## Exercise: band gap, formation energy and volume per atom for a set of crystals that contain arsenic

The table below lists the band gap, formation energy and volume per atom of 16 crystals that contain arsenic, all calculated with SCAN in GPAW.

```
crystal     structure  band gap (eV)  formation energy (eV/atom)  volume per atom (Å³)
KSr2AsI2        P-6m2            1.3                       -1.65                 38.15
In2SbAs          P3m1            0.0                       -0.23                 31.26
In2SbAs         P-4m2            0.0                       -0.24                 31.24
Al2SbAs         P-4m2            1.0                       -0.38                 25.86
AlGa3SbAs3       P3m1            0.0                       -0.31                 24.33
CaMg2As2        P-3m1            1.7                       -1.09                 23.26
AlGa4As5          I-4            1.1                       -0.43                 22.82
Al2Ga2As3P      P-4m2            1.5                       -0.52                 22.21
AlGa5As4P2       Pmm2            1.4                       -0.43                 22.02
Al3As2P         I-4m2            1.8                       -0.65                 22.02
Mg2CdAs2        P-3m1            0.6                       -0.46                 21.90
GaAs           P4/mmm            0.0                        0.27                 19.38
Be2SiGeAs4        I-4            0.8                       -0.27                 19.31
CuAsS2           P3m1            0.7                       -0.20                 18.09
Li3As        P6_3/mmc            1.0                       -0.80                 16.03
WAs            I4_1md            0.0                        0.22                 15.85
```

As a general tendency, where the band gap is larger, the formation energy is lower. Compare CuAsS2 with AlGa3SbAs3: CuAsS2 has the larger band gap, 0.7 eV as against 0.0 eV, and yet its formation energy (-0.20 eV/atom) is higher than that of AlGa3SbAs3 (-0.31 eV/atom). Comparing AlGa5As4P2 with Li3As gives another exception. Although AlGa5As4P2 has the larger band gap, at 1.4 eV against 1.0 eV, its formation energy of -0.43 eV/atom is higher than the -0.80 eV/atom found for Li3As.